Calculations with PBE in GPAW gave the density and volume per atom of 10 crystals of space group P4/nmm, which are listed here. Unlike the other columns, the mean atomic mass follows directly from the formula.

| crystal | mean atomic mass (u) | density (g/cm³) | volume per atom (Å³) |
|---|---|---|---|
| ZrTiN2 | 41.78 | 6.3 | 10.960 |
| MnGaGe | 65.76 | 7.2 | 15.219 |
| Al4CoNi | 37.59 | 4.1 | 15.245 |
| MgMnGe | 50.62 | 5.1 | 16.403 |
| GaCuSi | 53.78 | 5.4 | 16.467 |
| CuBiSeO | 91.87 | 8.6 | 17.753 |
| LiZr | 49.08 | 3.8 | 21.710 |
| LaPd2Sb2 | 119.05 | 8.5 | 23.270 |
| LaAuSb2 | 144.85 | 9.0 | 26.585 |
| SrSbP | 80.12 | 4.5 | 29.330 |

At 29.330 Å³, the volume per atom of SrSbP is the largest in the set. That of ZrTiN2, 10.960 Å³, is the smallest. Where the volume per atom is larger, the mean atomic mass is usually higher as well. The tendency does not hold for LiZr and MnGaGe. Although LiZr has the larger volume per atom, 21.710 Å³ compared with 15.219 Å³, its mean atomic mass of 49.08 u is lower than the 65.76 u of MnGaGe. The mean volume per atom is 26.395 Å³ among the 3 crystals that contain antimony and 16.251 Å³ among the others.